### Calculated band gap, layer spacing and work function of sheets that contain sulfur

The following 8 sheets that contain sulfur were calculated with PBE+D3(BJ), using GPAW. For each crystal the table shows the band gap, layer spacing and work function.

| crystal | form | band gap (eV) | layer spacing (Å) | work function (eV) |
|---|---|---|---|---|
| B2TeS2 | 3 layers | 0.0 | 9.54 | 3.668 |
| Ta2SiS2 | parallel, S over Si | 0.0 | 8.59 | 5.088 |
| Ta2ZnS4 | 2 layers | 0.0 | 12.04 | 5.293 |
| HfNbS4 | 3 layers | 0.0 | 5.75 | 5.399 |
| Ta2PdS6 | 2 layers | 0.0 | 5.74 | 5.479 |
| TiS2 | 5 layers | 0.0 | 5.57 | 5.831 |
| TaS2 | turned 180°, S over Ta | 0.0 | 6.03 | 5.951 |
| ScNbS4 | 2 layers | 0.0 | 5.61 | 6.110 |

The work function and the layer spacing tend to move in opposite directions here: a larger work function usually comes with a smaller layer spacing. Compare TaS2 with Ta2PdS6. Although TaS2 has the larger work function (5.951 eV versus 5.479 eV), its layer spacing of 6.03 Å is larger than the 5.74 Å of Ta2PdS6. The layer spacing ranges from 5.57 Å for TiS2 to 12.04 Å for Ta2ZnS4.